**Calculated mean nearest-neighbour distance, maximum atomic spin moment and density for crystals of space group F-43m**

Calculated with r2SCAN in VASP 6.6.1: mean nearest-neighbour distance, maximum atomic spin moment and density of 8 crystals of space group F-43m. These results say nothing about whether each crystal can be made. A few exist only on paper.

```
crystal     mean nearest-neighbour distance (Å)  max. spin moment of an atom (μB)  density (g/cm³)
MnNiRhSn                                   2.67                             3.974             9.47
Fe2CoSi                                    2.41                             2.780             7.65
LaTiRuSnO6                                 2.11                             0.801             6.86
Mn2AlCo                                    2.56                             3.621             6.31
ZnCr4CoO8                                  1.98                             2.912             5.25
VTlAgF6                                    2.05                             1.021             5.14
SrCaZrVO6                                  2.10                             0.961             4.85
SrMgZrVO6                                  2.09                             0.956             4.71
```

The table shows a tendency: a larger mean nearest-neighbour distance goes mostly with a higher density. Against the trend, SrCaZrVO6 has a larger mean nearest-neighbour distance than ZnCr4CoO8, 2.10 Å against 1.98 Å, and a density that is lower, 4.85 g/cm³ against 5.25 g/cm³. Split the table into the 3 crystals that contain vanadium and the rest. The mean density is 4.90 g/cm³ in the first group and 7.11 g/cm³ in the second.